Overview of maximum shift of a host atom, defect formation energy and outward shift of the neighbours in sulfur vacancies

Each of the 7 sulfur vacancies in the table was calculated with PET-OMAD-S in UPET 0.3.1, and the columns give the resulting maximum shift of a host atom, defect formation energy and outward shift of the neighbours.

| crystal | crystal structure | defect | max. shift of a host atom (Å) | defect formation energy (eV) | mean outward shift of neighbours (Å) |
|---|---|---|---|---|---|
| Pd4S | P-42_1c | S vacancy, cell of 39 atoms | 0.3 | 1.24 | -0.1 |
| Zn7HgTe2S6 | P3m1 | S vacancy (site 3 of 6), cell of 47 atoms | 0.6 | 1.25 | -0.5 |
| NiS | P4_2/mmc | S vacancy, cell of 31 atoms | 0.1 | 3.24 | -0.1 |
| ZnCd5Se3S3 | P3m1 | S vacancy (site 1 of 3), cell of 47 atoms | 0.8 | 2.67 | -0.2 |
| Sn4TeSe2S5 | Cm | S vacancy (site 4 of 4), cell of 23 atoms | 0.5 | 1.37 | 0.1 |
| Zn7CdS8 | P3m1 | S vacancy (site 8 of 8), cell of 47 atoms | 0.9 | 3.20 | -0.3 |
| Cd5HgSe3S3 | P3m1 | S vacancy (site 3 of 3), cell of 35 atoms | 0.9 | 2.69 | -0.4 |

Of all entries, the S vacancy in NiS has the highest defect formation energy, 3.24 eV, and the S vacancy in Pd4S the lowest, 1.24 eV. No clear tendency links the defect formation energy of these crystals to their maximum shift of a host atom.

Defect energies are for neutral defects, with atoms exchanged with the pure elements.